Below are the maximum zone-centre phonon frequency without LO shift, Young's modulus and elastic constant C13 of 10 crystals of space group P3m1 that contain tellurium. All values come from PET-MAD-S 1.6+D3(BJ) calculations run in UPET.

```
crystal	max. phonon at Γ, no LO shift (cm⁻¹)	Young's modulus (GPa)	C13 (GPa)
Cd4Hg2TeS5	297.4	37.4	42
Zn2TeS	298.8	72.7	36
Cd2TeS	259.3	39.3	36
Hg2TeS	243.2	36.0	34
Zn2TeSe	213.8	67.7	32
Mg2TeS	353.9	48.0	31
Bi5SbTe6	161.5	40.6	23
Sb2Te2S	240.8	51.5	21
GaIn3TeSe3	258.4	39.0	11
GaInTeSe	257.5	40.8	11
```

The highest Young's modulus in the table belongs to Zn2TeS, at 72.7 GPa, and the lowest to Hg2TeS, at 36.0 GPa. No clear connection between the Young's modulus and the elastic constant C13 appears in these data. Calculations of this kind do not show whether all of these crystals can be made. Some exist only on paper.